The table lists Fermi velocity, density of states at the Fermi level and mean nearest-neighbour distance for 15 crystals that contain aluminium. All values were calculated with PBEsol in VASP.

```
crystal               mean Fermi velocity (×10⁵ m/s)  DOS at the Fermi level (states/eV per atom)  mean nearest-neighbour distance (Å)
Al3Sb (I4/mmm)                                  11.7                                        0.486                                2.930
Al3In (I4/mmm)                                  14.1                                        0.450                                2.926
TaAl2Ir (I-4m2)                                  3.5                                        0.570                                2.733
HfAlW (P-6m2)                                    6.2                                        0.413                                2.713
TaAl2Co (I-4m2)                                  3.2                                        0.619                                2.695
TaAl2Ni (I-4m2)                                  3.3                                        0.747                                2.670
NbAlW (P-6m2)                                    4.6                                        0.663                                2.667
TaAl2Cu (I-4m2)                                  3.6                                        0.715                                2.644
VAlRe2 (F-43m)                                   3.7                                        0.933                                2.628
TiAlW (P-6m2)                                    5.0                                        0.454                                2.618
AlRh (WC type)                                   5.0                                        0.715                                2.540
MnAl (CsCl type)                                 2.6                                        1.075                                2.524
AlP (NiAs type)                                  5.8                                        0.172                                2.514
AlGaC (half-Heusler)                            10.1                                        0.302                                2.363
ZnAlC (half-Heusler)                             7.0                                        0.542                                2.272
```

Where the Fermi velocity is higher, the density of states at the Fermi level is usually lower. Against this trend, the density of states at the Fermi level of Al3Sb (0.486 states/eV per atom) is higher than that of AlP (0.172 states/eV per atom), even though the Fermi velocity of Al3Sb (11.7 ×10⁵ m/s) is higher than that of AlP (5.8 ×10⁵ m/s). Another exception is given by VAlRe2 and TaAl2Co. The Fermi velocity of VAlRe2 is higher, at 3.7 ×10⁵ m/s against 3.2 ×10⁵ m/s, but its density of states at the Fermi level of 0.933 states/eV per atom is higher than that of TaAl2Co, which is 0.619 states/eV per atom.